# Crystals of two elements: computed volume per atom and density

This memo covers 10 crystals of two elements. For each one the table gives volume per atom and density, as calculated with rev-vdW-DF2 in VASP.

```
crystal,structure,volume per atom (Å³),density (g/cm³)
PbI2,P3m1,42.42,6.02
CaTe,rock salt,31.83,4.37
LiI,I4/mmm,31.38,3.54
SiSn,Pmma,27.29,4.47
VBr3,R-3,26.40,4.57
SnS,Cmc2_1,24.51,5.11
ZnCl2,CdI2 type,21.17,3.56
TiS2,Pa-3,17.80,3.48
CaC2,I4/mmm,15.60,2.27
SiC,R-3m,11.43,2.91
```

Of all the crystals listed, PbI2 has the largest volume per atom (42.42 Å³) and SiC the smallest (11.43 Å³). Sorting by density mostly sorts by volume per atom as well: crystals with a higher density generally show a larger volume per atom.

The trend breaks for SnS and CaTe. With 5.11 g/cm³ against 4.37 g/cm³, the density of SnS is higher, while its volume per atom of 24.51 Å³ is smaller than the 31.83 Å³ of CaTe. For reference: density equals mean atomic mass over volume per atom. Taking u and Å³, the factor 1.6605 converts the result to g/cm³.